Below you will find 13 point defects in crystals that contain zirconium, each with its distance to the site's neighbours, substitution energy and density of states near the Fermi level as calculated in the unnamed code with PBEsol.

```
crystal	crystal structure	defect	mean distance to neighbours (Å)	substitution energy (eV)	DOS within 0.4 eV of the Fermi level (states/eV per atom)
ZrHfH4	Imma	Nb-doped, cell of 24 atoms	1.9846	1.221	0.30
ZrTiSi4	Amm2	Mo-doped, cell of 30 atoms	2.6638	1.450	0.34
Zr5Ge3	P6_3/mcm	Ti-doped, cell of 32 atoms	3.2002	0.606	0.56
ZrTiSi2Ge2	C2	As-doped, cell of 36 atoms	2.9630	-0.307	0.33
ZrTiH2	Pmmm	Mn-doped, cell of 32 atoms	1.7727	1.204	0.59
Zr2TiN3	P-3m1	Ta-doped, cell of 24 atoms	2.2006	1.515	0.35
Zr3InN2	P6_3/mmc	O-doped, cell of 36 atoms	2.3134	-1.410	0.45
ZrHfSn	P-62m	Na-doped, cell of 27 atoms	2.7935	1.574	0.69
ZrPdAs	P-62m	Hf-doped, cell of 27 atoms	2.9211	0.395	0.58
Zr3Ti3SiGe2	P-62m	Bi-doped, cell of 54 atoms	2.8821	1.256	0.71
ZrNi2Si2	I4/mmm	Fe-doped, cell of 25 atoms	2.2405	0.455	0.61
ZrHfTi2N4	Pmmm	Nb-doped, cell of 32 atoms	2.1927	1.181	0.39
Zr2CN	R-3m	Se-doped, cell of 28 atoms	2.5294	3.385	0.27
```

The distance to the site's neighbours is largest for Ti-doped Zr5Ge3 (3.2002 Å) and smallest for Mn-doped ZrTiH2 (1.7727 Å). If you sort the crystals by substitution energy, the distance to the site's neighbours jumps around without any clear trend. If you separate out the 3 crystals that contain germanium, their mean distance to the site's neighbours is 3.0151 Å, compared with 2.3612 Å for the rest. The defects are neutral, and their energies refer to atoms exchanged with the pure elements.